Each row gives maximum gap near the Fermi level, outward shift of the neighbours and maximum shift of a host atom for one of 6 scandium vacancies. The numbers were calculated with LDA, using VASP.

<table>
<tr><th>crystal</th><th>crystal structure</th><th>defect</th><th>max. gap near the Fermi level (eV)</th><th>mean outward shift of neighbours (Å)</th><th>max. shift of a host atom (Å)</th></tr>
<tr><td>ScAlO3</td><td>R-3</td><td>Sc vacancy, cell of 39 atoms</td><td>4.39</td><td>0.13</td><td>0.213</td></tr>
<tr><td>ScAlInN3</td><td>P3m1</td><td>Sc vacancy, cell of 23 atoms</td><td>1.88</td><td>0.11</td><td>0.124</td></tr>
<tr><td>ScAlN2</td><td>R-3m</td><td>Sc vacancy, +2% biaxial strain in the (0001) plane, cell of 31 atoms</td><td>0.79</td><td>0.10</td><td>0.112</td></tr>
<tr><td>YScAlN3</td><td>P3m1</td><td>Sc vacancy, cell of 23 atoms</td><td>0.61</td><td>0.12</td><td>0.150</td></tr>
<tr><td>YSc2AlN4</td><td>R3m</td><td>Sc vacancy (site 2 of 2), cell of 31 atoms</td><td>0.47</td><td>0.13</td><td>0.137</td></tr>
<tr><td>Sc7AlN8</td><td>Cmmm</td><td>Sc vacancy (site 2 of 3), cell of 31 atoms</td><td>0.26</td><td>0.13</td><td>0.195</td></tr>
</table>

The outward shift of the neighbours tends to follow the maximum shift of a host atom. Higher values of one mostly come with higher values of the other. The tendency does not hold for the Sc vacancy in YScAlN3 compared with the Sc vacancy in YSc2AlN4. The Sc vacancy in YScAlN3 has the larger maximum shift of a host atom, 0.150 Å against 0.137 Å. Its outward shift of the neighbours of 0.12 Å is still smaller than the 0.13 Å of the Sc vacancy in YSc2AlN4. Of all entries, the Sc vacancy in ScAlO3 has the largest maximum shift of a host atom, 0.213 Å. The Sc vacancy in ScAlN2 has the smallest one, 0.112 Å.